Calculated band gap and ionisation energy of films with (110) faces that contain sulfur

The table below lists the band gap and ionisation energy of 18 films with (110) faces that contain sulfur. All values were calculated with PBEsol in GPAW.

| crystal | crystal structure | film | band gap (eV) | ionisation energy (eV) |
|---|---|---|---|---|
| CaSO4(110) | F-43m | 12.0 Å | 4.901 | 7.3 |
| Cd2As2SO6(110) | – | 11 Å, S at the surface | 1.881 | 6.8 |
| AlAgS2(110) | I-42d | 9.9 Å | 2.001 | 6.1 |
| Hf3Sn3Se2S10(110) | – | 8 Å, Se at the surface | 0.730 | 6.0 |
| Sn2SeS3(110) | Imm2 | 15.7 Å | 0.517 | 5.9 |
| Sn3Se3S2O(110) | – | 8 Å, O at the surface | 0.606 | 5.8 |
| SnSeS(110) | I4_1md | 10.6 Å | 0.517 | 5.8 |
| Zn5Se2S3(110) | – | 10 Å, Se at the surface | 2.092 | 5.7 |
| GaInS3(110) | C2/m | 11.0 Å | 0.306 | 5.6 |
| AlCuS2(110) | I-42d | 7.4 Å | 1.686 | 5.6 |
| Li2S(110) | antifluorite | 8.1 Å | 3.533 | 5.3 |
| Cd5Te2S3(110) | – | 10 Å, Te at the surface | 0.866 | 4.9 |
| Ga2GeS(110) | I-42d | 15.8 Å | 0.874 | 4.9 |
| GeSnSeS(110) | Pmc2_1 | 5.8 Å | 1.228 | 4.8 |
| ReMoTe2S2(110) | Imm2 | 10.0 Å | 0.166 | 4.7 |
| Pb4Se3S(110) | P4/mmm | 15.1 Å | 0.554 | 4.4 |
| Pb3SeS2(110) | I4/mmm | 6.0 Å | 1.329 | 4.4 |
| LaSO(110) | Cmce | 10.7 Å | 1.712 | 3.5 |

The ionisation energy ranges from 3.5 eV for LaSO(110) to 7.3 eV for CaSO4(110). The band gap and the ionisation energy appear to vary independently of each other within this set. The band gap hardly separates AlCuS2(110) (1.686 eV) from LaSO(110) (1.712 eV). The ionisation energy does, with 5.6 eV against 3.5 eV.